Here we compare 8 crystals of space group Fm-3m that contain oxygen. For each, the table gives the band gap and volume per atom. These were calculated with LDA, using Quantum ESPRESSO 7.5.

| crystal | band gap (eV) | volume per atom (Å³) |
|---|---|---|
| La2GaBO6 | 3.3 | 10.0 |
| FeCoPb2O6 | 0.0 | 10.6 |
| HfTiSn2O6 | 1.7 | 12.5 |
| Ba2YNbO6 | 3.1 | 14.5 |
| K2TaNbO6 | 1.8 | 12.4 |
| Sr2HfPbO6 | 2.9 | 14.0 |
| Zn6WO8 | 0.0 | 10.4 |
| Sr2MgSO6 | 2.6 | 10.2 |

For these crystals, the band gap and the volume per atom appear unrelated. Ba2YNbO6 has the largest volume per atom here, 14.5 Å³. La2GaBO6 has the smallest, 10.0 Å³.